# A table of bulk modulus, shear modulus, mean nearest-neighbour distance and density for crystals that contain oxygen

For each of 7 crystals that contain oxygen, we calculated the bulk modulus, shear modulus, mean nearest-neighbour distance and density with PET-MAD-S 1.6+D3(BJ), using UPET, and the results are collected in the table below.

```
crystal,structure,bulk modulus (GPa),shear modulus (GPa),mean nearest-neighbour distance (Å),density (g/cm³)
Ba2TiPbO6,Fm-3m,148,92.7,2.18,7.37
LiWBiO6,Imma,99,70.8,2.00,5.82
LiMoBiO6,Imma,94,66.2,2.00,4.80
V2CdO6,Fm-3m,222,101.0,1.93,5.11
Al2SiO5,P-1,184,131.6,1.71,3.70
HfSiO4,F-43m,110,20.1,1.67,3.28
V2MoSiO10,P-4,42,39.9,1.67,3.77
```

A larger mean nearest-neighbour distance and a higher density tend to go together in these crystals, even if not every crystal fits the pattern. LiMoBiO6 and V2CdO6 are an example that does not fit. Although the mean nearest-neighbour distance of LiMoBiO6 is larger (2.00 Å, versus 1.93 Å for V2CdO6), its density is lower (4.80 g/cm³, versus 5.11 g/cm³).